# Formation energies for a set of crystals of space group Pmm2

This table holds calculated formation energies for 12 crystals of space group Pmm2. The calculations were done in GPAW at the PBEsol level. One column, the mean atomic mass, comes from the formula rather than from the calculations.

| crystal | mean atomic mass (u) | formation energy (eV/atom) |
|---|---|---|
| In2B2Bi3P | 114 | 0.3961 |
| Cu6Ag6Sn3Sb | 94 | 0.0397 |
| Al2InBSb2AsP | 66 | 0.0055 |
| In2Ni6BiSb | 91 | −0.0687 |
| GaIn3Sb3As | 107 | −0.0984 |
| NiPdS2 | 57 | −0.3880 |
| PdPtS2 | 91 | −0.4309 |
| ZrTi2VSi4 | 44 | −0.5270 |
| Sr2Au2SiGe | 112 | −0.6785 |
| HfTi3V2N6 | 42 | −1.6117 |
| YSc3Al2N6 | 30 | −1.6343 |
| CaZr2PbO6 | 53 | −2.9088 |

Of the crystals in the table, In2B2Bi3P has the highest formation energy (0.3961 eV/atom) and CaZr2PbO6 the lowest (−2.9088 eV/atom). Crystals with a higher mean atomic mass mostly have a higher formation energy as well. The tendency does not hold for Sr2Au2SiGe and Al2InBSb2AsP. With 112 u against 66 u, Sr2Au2SiGe has the higher mean atomic mass, but with −0.6785 eV/atom against 0.0055 eV/atom, its formation energy is lower. If we separate the 4 crystals that contain indium from the rest, their mean formation energy is 0.0586 eV/atom, against −1.0174 eV/atom for the rest. Whether each of these crystals can be made is not something these calculations answer. Some of them exist only on paper.